This report covers 8 point defects in crystals that contain nickel. For each of them I calculated the defect formation energy and density of states near the Fermi level with r2SCAN in the unnamed code, and the table gives the values.

| crystal | crystal structure | defect | defect formation energy (eV) | DOS within 0.4 eV of the Fermi level (states/eV per atom) |
|---|---|---|---|---|
| Ni | R-3m | Ni interstitial, cell of 28 atoms | 5.149 | 1.3 |
| Ni8Ge | I4/mmm | H interstitial, cell of 28 atoms | 0.056 | 1.0 |
| MnZnNi6 | P4/mmm | Ni vacancy (site 1 of 2), cell of 31 atoms | 1.673 | 0.7 |
| La2CdNiSb4 | P-4m2 | Ni-on-Cd antisite, cell of 32 atoms | 0.033 | 0.6 |
| NiMoP2 | P6_3/mmc | P-on-Mo antisite, cell of 32 atoms | 4.026 | 0.3 |
| Ni3RuSi8 | Pm-3m | Si vacancy, cell of 23 atoms | 1.748 | 0.3 |
| Ni5Pt2IrSi8 | Pm | Pt-on-Ni antisite (site 2 of 5), cell of 32 atoms | −0.421 | 0.2 |
| CoNi3Si8 | Cmmm | Ni vacancy (site 2 of 2), cell of 23 atoms | 2.948 | 0.2 |

I looked for a trend between density of states near the Fermi level and defect formation energy but found none that is clear in these data. I find the highest defect formation energy for the Ni interstitial in Ni, at 5.149 eV, and the lowest defect formation energy for the Pt-on-Ni antisite in Ni5Pt2IrSi8, at −0.421 eV.

All defects I consider are neutral. Their energies refer to atoms exchanged with the pure elements.